### The shear modulus, longitudinal speed of sound, elastic constant C44 and volume per atom of crystals with the cubic perovskite structure

Calculations with LDA, carried out in SIESTA 5.4.2, give the shear modulus, longitudinal speed of sound, elastic constant C44 and volume per atom of the 8 crystals with the cubic perovskite structure listed below.

| crystal | shear modulus (GPa) | longitudinal speed of sound (km/s) | C44 (GPa) | volume per atom (Å³) |
|---|---|---|---|---|
| LiTaO3 | 114.6 | 7.54 | 72 | 11.83 |
| NaTaO3 | 123.6 | 7.44 | 83 | 11.99 |
| KTaO3 | 139.6 | 7.51 | 105 | 12.31 |
| BaWO3 | 112.8 | 6.28 | 89 | 12.79 |
| NbPbO3 | 44.4 | 5.52 | 16 | 12.97 |
| BaNbO3 | 106.8 | 7.05 | 89 | 13.31 |
| CsNbO3 | 128.2 | 7.39 | 117 | 13.49 |
| CsSbO3 | 95.2 | 5.95 | 98 | 14.13 |

With 14.13 Å³, CsSbO3 shows the largest volume per atom of the set, whereas LiTaO3, at 11.83 Å³, shows the smallest volume per atom. A tendency can be seen for the volume per atom to be smaller in crystals whose longitudinal speed of sound is higher. Against this trend, CsNbO3 has a higher longitudinal speed of sound than BaWO3 (7.39 km/s and 6.28 km/s), but a volume per atom that is larger, 13.49 Å³ as opposed to 12.79 Å³. A mean volume per atom of 12.04 Å³ is found for the 3 crystals that contain tantalum, compared with 13.34 Å³ for the others. Along the series LiTaO3 11.83 Å³, NaTaO3 11.99 Å³, KTaO3 12.31 Å³, in which one element moves down its group, the volume per atom rises at each step.